For 16 crystals that contain bismuth, the net spin moments per atom were calculated with PBE, using CP2K, and are collected in the following table. The crystal structures had been relaxed with PBEsol before these calculations were made. The mean atomic mass in the table was not calculated but follows from the formula of each crystal.

```
crystal     structure  net moment per atom (μB)  mean atomic mass (u)
TiAl2BiO6          R3                     0.100                  40.7
Al2FeBiO6          R3                     0.500                  41.5
Sc2FeBiO6          Cm                     0.500                  45.1
Sc2NiBiO6          R3                     0.100                  45.4
Sc2RuBiO6          R3                     0.100                  49.6
LaFe2BiO6         R32                     0.651                  55.6
LaFe2BiO6      P4/mmm                     0.570                  55.6
TiAlBi2O6        I4mm                     0.066                  58.9
V2AuBiO6         Pmm2                     0.149                  60.4
Cr2AuBiO6        Pmm2                     0.400                  60.6
CaFePbBiO6      F-43m                     0.289                  60.8
ScFeBi2O6          R3                     0.500                  61.5
LaFeBi2O6          R3                     0.500                  70.9
Ce2BiO2        I4/mmm                     0.402                 104.2
BaMnBiP        I4/mmm                     0.000                 108.1
BaNbMnBi2       I-4m2                     0.409                 140.6
```

Of all crystals listed, LaFe2BiO6 (R32) has the largest net spin moment per atom, at 0.651 μB, and BaMnBiP the smallest, at 0.000 μB. In this table, the net spin moment per atom does not follow the mean atomic mass in any clear way.